## Crystals that contain magnesium: calculated density and volume per atom

For 11 crystals that contain magnesium, the density and volume per atom were calculated with vdW-DF2 in VASP. The values are collected in the following table. The column with the mean atomic mass is derived from the formula and not from any calculation.

| crystal | structure | mean atomic mass (u) | density (g/cm³) | volume per atom (Å³) |
|---|---|---|---|---|
| MgBe2N2 | P-3m1 | 14 | 2.97 | 7.878 |
| MgO | rock salt | 20 | 3.42 | 9.773 |
| MgCN2 | R-3m | 16 | 2.36 | 11.304 |
| Mg3ZnC4N8 | R-3m | 19 | 2.72 | 11.382 |
| MgZnC2N4 | P2/m | 21 | 3.08 | 11.452 |
| Mg4SeO3 | Pm-3m | 28 | 3.52 | 13.236 |
| MgBe2P2 | P-3m1 | 21 | 2.33 | 14.834 |
| Mg2Si | antifluorite | 26 | 1.94 | 21.835 |
| Mg3ZnS4 | P-43m | 33 | 2.40 | 23.051 |
| Mg3ZnSe2S2 | Pm | 45 | 2.98 | 25.072 |
| Mg3ZnSe2S2 | Cmm2 | 45 | 2.98 | 25.087 |

Of all entries, Mg3ZnSe2S2 (Cmm2) shows the largest volume per atom and MgBe2N2 the smallest, with values of 25.087 Å³ and 7.878 Å³. For most pairs of crystals, the one with the higher mean atomic mass also has the larger volume per atom. The comparison of MgO with MgCN2 departs from the trend: the mean atomic mass is 20 u for MgO and 16 u for MgCN2, but the volume per atom is 9.773 Å³ and 11.304 Å³, so MgO has the smaller value. The 3 crystals that contain sulfur have a mean volume per atom of 24.403 Å³, while the others average 12.712 Å³.